# Table of density and volume per atom for crystals of space group I-4m2

For 9 crystals of space group I-4m2, the table gives the density and volume per atom as calculated with PET-MAD-S 1.6+D3(BJ). The calculations were run in UPET.

| crystal | density (g/cm³) | volume per atom (Å³) |
|---|---|---|
| ZrTiO4 | 4.4 | 12.760 |
| Al2InP3 | 3.3 | 21.828 |
| Y2TeSe2 | 4.6 | 33.593 |
| Al2Ga3Sb5 | 5.0 | 28.688 |
| Al2InSb3 | 4.8 | 30.745 |
| Al2InAs3 | 4.5 | 24.265 |
| Al2In3Sb5 | 5.2 | 32.146 |
| Cd5Se4S | 5.5 | 27.637 |
| Al2InBi3 | 6.5 | 33.704 |

The volume per atom ranges from 12.760 Å³ for ZrTiO4 to 33.704 Å³ for Al2InBi3. The density mostly follows the volume per atom, so that a larger volume per atom tends to come with a higher density. Cd5Se4S and Y2TeSe2 are one counterexample. The volume per atom of Y2TeSe2 (33.593 Å³) is larger than that of Cd5Se4S (27.637 Å³), but the density of Y2TeSe2 (4.6 g/cm³) is lower than that of Cd5Se4S (5.5 g/cm³). To obtain the density, the workflow divides the mean atomic mass in u by the volume per atom in Å³ and multiplies the result by 1.6605, which converts it to g/cm³. The crystals Y2TeSe2 and Al2InBi3 have nearly the same volume per atom, 33.593 Å³ and 33.704 Å³, but clearly different values of the density, 4.6 g/cm³ and 6.5 g/cm³.